Calculated values of change in volume per atom, distance to the site's neighbours and substitution energy across point defects in crystals that contain phosphorus

The table below lists the change in volume per atom, distance to the site's neighbours and substitution energy of 16 point defects in crystals that contain phosphorus, calculated with PET-OMat-S in UPET 0.3.1.

| crystal | crystal structure | defect | change in volume (%) | mean distance to neighbours (Å) | substitution energy (eV) |
|---|---|---|---|---|---|
| CaZnNiP2 | I-4m2 | Pt-doped, cell of 25 atoms | 3.322 | 2.5412 | -0.109 |
| Al3As2P | Cm | Cd-doped, cell of 36 atoms | 1.349 | 2.5954 | 1.277 |
| Li3PO4 | Pmn2_1 | Si-doped, cell of 32 atoms | 1.310 | 1.6441 | 1.742 |
| CaP | P-62m | Sb-doped, cell of 72 atoms | 0.979 | 2.5906 | 0.852 |
| GaIn3P4 | Pmm2 | Pb-doped, +1.5% biaxial strain in the (001) plane, cell of 32 atoms | 0.669 | 2.6705 | 1.262 |
| In3SbP2 | P3m1 | Te-doped, cell of 24 atoms | 0.668 | 2.9055 | -0.507 |
| Nb4AsP3 | Cc | Se-doped, cell of 32 atoms | 0.549 | 2.6304 | 0.501 |
| SrZn2P2 | P-3m1 | Al-doped, cell of 30 atoms | 0.200 | 2.4242 | -0.057 |
| Ba3Zn2Au2P4 | P-3m1 | Ag-doped, cell of 44 atoms | 0.178 | 2.6724 | 0.485 |
| In6PN5 | P3m1 | Sn-doped, cell of 48 atoms | 0.173 | 2.1445 | 0.272 |
| Hf2Ru2AsP | P-6 | Ge-doped, cell of 36 atoms | 0.086 | 2.6904 | 0.221 |
| Na2Re2AsP | P4mm | S-doped, +3% biaxial strain in the (001) plane, cell of 24 atoms | -0.085 | 2.3913 | 0.265 |
| Al2SbP | P-4m2 | Zn-doped, cell of 32 atoms | -0.176 | 2.5330 | 0.583 |
| MgPd5P | P4/mmm | Li-doped, cell of 28 atoms | -0.627 | 2.8153 | 1.004 |
| InP | zinc blende | Be-doped, cell of 32 atoms | -3.257 | 2.2488 | 0.374 |
| SiP2 | Pa-3 | C-doped, cell of 24 atoms | -3.376 | 2.0287 | 1.884 |

There is no obvious connection between the distance to the site's neighbours and the substitution energy of these crystals. Of the crystals listed, C-doped SiP2 has the highest substitution energy (1.884 eV) and Te-doped In3SbP2 the lowest (-0.507 eV).

Each defect is neutral, and its energy assumes that atoms are exchanged with the pure elements.